The table below lists the maximum atomic spin moment, density of states near the Fermi level and change in volume per atom of 15 point defects in crystals that contain aluminium, which I calculated with PBEsol in the unnamed code.

\begin{tabular}{lrrrrr}
\hline
crystal & crystal structure & defect & max. spin moment of an atom (μB) & DOS within 0.4 eV of the Fermi level (states/eV per atom) & change in volume (\%) \\
\hline
Al2NiO4 & spinel & Sb-doped, cell of 28 atoms & 1.38 & 0.311 & 4.9 \\
Al3Fe5 & Im-3m & Pb-doped, cell of 32 atoms & 2.26 & 1.029 & 2.7 \\
Ti2Al3Co3 & R3m & 16.7\% Cd & 1.90 & 1.015 & 2.1 \\
TiAlCo2 & Heusler & Sn-doped, cell of 32 atoms & 0.73 & 0.569 & 1.8 \\
Al7Co2Cu2Ru4 & Cm & 25\% Mo & 1.24 & 0.646 & 1.5 \\
Al4Co3Ni2Ru3 & P2/m & 11.1\% Pd & 0.82 & 0.962 & 1.2 \\
AlNi3 & Cu3Au type & Cu-doped, cell of 32 atoms & 0.24 & 0.959 & 0.3 \\
TaAlCo2 & Heusler & Ni-doped, cell of 32 atoms & 0.99 & 0.599 & 0.0 \\
MnAl & P4/mmm & 5\% Ga & 2.31 & 0.592 & -0.1 \\
Al4NiIr2Ru & R-3m & 6.25\% Fe & 2.93 & 0.414 & -0.1 \\
ThCr4Al8 & I4/mmm & 25\% Co & 2.09 & 0.708 & -0.4 \\
TiAlCu2 & Heusler & Mn-doped, cell of 32 atoms & 3.54 & 0.425 & -0.5 \\
Al3Cu2Ru & Pmma & Fe-doped, cell of 24 atoms & 2.68 & 0.343 & -0.5 \\
Al6Cu5Ir & Pmmm & Fe-doped, cell of 24 atoms & 0.30 & 0.298 & -1.0 \\
Al2Cu3Pt5 & C2/m & Co-doped, cell of 30 atoms & 1.59 & 0.541 & -1.1 \\
\hline
\end{tabular}

In this set, the maximum atomic spin moment is largest for Mn-doped TiAlCu2 and smallest for Cu-doped AlNi3. In this table I see no clear relation between the maximum atomic spin moment and the change in volume per atom.